Calculated surface energy, ionisation energy and band gap of 12 films with (100) faces that contain tellurium are collected in the table. All values were obtained with PBEsol in GPAW 26.7.0.

```
crystal           crystal structure    film  surface energy (J/m²)  ionisation energy (eV)  band gap (eV)
SnPb3Te2Se2(100)               C2/m  14.4 Å                   0.38                   3.984            0.3
SnPb2TeSe2(100)                Immm   4.3 Å                   0.24                   4.126            0.5
KAg2SbTe4(100)                I-42m   7.3 Å                   0.16                   4.179            0.4
Tl2FeGeTe4(100)               I-42m   8.2 Å                   0.20                   4.837            0.3
IrSbTe(100)                  Pca2_1   6.4 Å                   1.08                   4.894            0.4
GaIn3Te4(100)                 I-42m   8.3 Å                   0.20                   4.964            0.4
Te8S(100)                        C2   3.7 Å                   0.19                   4.976            1.0
Zn6Te5Se(100)                    C2  19.1 Å                   0.34                   5.194            1.4
BaAl2Te4(100)                  I422   4.2 Å                   0.23                   5.269            2.0
MgHg2Te3(100)                 I-4m2   4.6 Å                   0.20                   5.288            1.5
Cd3Te2Se(100)                  Imm2   9.0 Å                   0.28                   5.412            1.4
Zn5Te4Se(100)                  Imm2   4.2 Å                   0.29                   5.448            2.4
```

A larger band gap is, in most cases, accompanied by a higher ionisation energy. Compared with Tl2FeGeTe4(100), SnPb2TeSe2(100) has a larger band gap (0.5 eV against 0.3 eV) but a lower ionisation energy (4.126 eV against 4.837 eV), contrary to the trend. The ionisation energy is highest for Zn5Te4Se(100) (5.448 eV) and lowest for SnPb3Te2Se2(100) (3.984 eV).